**Table of defect formation energy, maximum shift of a host atom and outward shift of the neighbours for point defects in crystals that contain aluminium**

For 15 point defects in crystals that contain aluminium, the defect formation energy, maximum shift of a host atom and outward shift of the neighbours given here were calculated with PET-MAD-S 1.6, using UPET 0.3.1.

| crystal | crystal structure | defect | defect formation energy (eV) | max. shift of a host atom (Å) | mean outward shift of neighbours (Å) |
|---|---|---|---|---|---|
| GaAlP2 | P-4m2 | Ga-on-Al antisite, cell of 32 atoms | 0.431 | 0.003 | -0.001 |
| AlB2As2P | P3m1 | B-on-Al antisite (site 2 of 2), cell of 48 atoms | 0.622 | 0.240 | -0.230 |
| BaAl4 | I4/mmm | Al vacancy (4-fold site), cell of 24 atoms | 0.945 | 0.123 | 0.029 |
| Al5W | P6_322 | Al vacancy (site 1 of 3), cell of 35 atoms | 1.466 | 0.107 | -0.043 |
| Sc2AlN3 | C2/m | Al-on-Sc antisite (site 1 of 2), cell of 24 atoms | 1.484 | 0.092 | -0.076 |
| InAlSb2 | P-4m2 | Sb-on-Al antisite, cell of 32 atoms | 1.541 | 0.205 | 0.205 |
| Al4CuRu | R-3m | Ru vacancy, cell of 23 atoms | 1.762 | 0.057 | 0.044 |
| Al2InPN2 | P3m1 | P-on-N antisite (next to 1 Al), cell of 24 atoms | 2.060 | 0.487 | 0.487 |
| Al3GaSbAs3 | R3m | As-on-Al antisite, cell of 32 atoms | 2.150 | 0.108 | 0.095 |
| Zr10Al6O | P-31m | Zr vacancy (site 3 of 3), cell of 33 atoms | 2.289 | 0.129 | -0.095 |
| Li2AlPd | F-43m | Pd vacancy, cell of 31 atoms | 2.362 | 0.133 | 0.008 |
| Al4Ga4Sb5As3 | Cm | Ga vacancy (site 2 of 4), cell of 31 atoms | 2.693 | 0.544 | -0.217 |
| AlGa2P3 | P3m1 | P-on-Al antisite, cell of 54 atoms | 2.760 | 0.103 | -0.102 |
| Al3Ga4Sb7 | Cm | Sb vacancy (site 2 of 7), cell of 41 atoms | 3.598 | 1.357 | -0.665 |
| Al2GaInSe6 | Pm | Se vacancy (site 5 of 6), cell of 29 atoms | 4.030 | 0.861 | 0.022 |

At 0.487 Å, the outward shift of the neighbours of the P-on-N antisite in Al2InPN2 is the largest listed here. The smallest value, -0.665 Å, is that of the Sb vacancy in Al3Ga4Sb7. For the crystals listed, the defect formation energy and the outward shift of the neighbours appear to be unrelated in any clear way. Averaged over the 3 crystals that contain indium, the outward shift of the neighbours is 0.238 Å, compared with -0.104 Å for the rest. The energies listed are for neutral defects, where atoms are exchanged with the pure elements.